Crystals of space group I-4m2 that contain carbon: lattice parameter a, formation energy and density of states near the Fermi level

So what's in the table: 13 crystals of space group I-4m2 that contain carbon, with lattice parameter a, formation energy and density of states near the Fermi level for each, worked out using r2SCAN in VASP 6.6.1.

| crystal | a (Å) | formation energy (eV/atom) | DOS within 0.2 eV of the Fermi level (states/eV per atom) |
|---|---|---|---|
| Ti2W2CN | 4.2324 | -0.5639 | 0.74 |
| Ta2Ge2SnC | 3.8666 | 0.2384 | 0.57 |
| TiMoC | 4.2665 | -0.4694 | 0.53 |
| NbSi2C3 | 3.1660 | 0.0029 | 0.45 |
| HfVCN | 4.3873 | -1.1681 | 0.42 |
| W2Ge3C5 | 3.2413 | 0.5103 | 0.33 |
| TiTa2NbC4 | 4.4403 | -0.8438 | 0.31 |
| HfTiCN | 4.4468 | -1.5674 | 0.29 |
| Si2Ge2SnC | 3.7266 | 0.4300 | 0.21 |
| Si3GeC2 | 3.2861 | 0.1414 | 0.19 |
| Ge4SnC | 3.8459 | 0.5080 | 0.16 |
| Si2GeSnC2 | 3.4939 | 0.4216 | 0.08 |
| Ge5C | 3.7505 | 0.4045 | 0.06 |

- The largest lattice parameter a in the table belongs to HfTiCN, at 4.4468 Å, and the smallest to NbSi2C3, at 3.1660 Å.
- Lattice parameter a and formation energy mostly pull in opposite directions in this table.
- Ge4SnC and NbSi2C3 don't follow the trend. The lattice parameter a of Ge4SnC is 3.8459 Å, that of NbSi2C3 3.1660 Å, yet Ge4SnC has the higher formation energy: 0.5080 eV/atom against 0.0029 eV/atom.
- Averaged over the 4 crystals that contain titanium, lattice parameter a comes to 4.3465 Å. For all the others it's 3.6405 Å.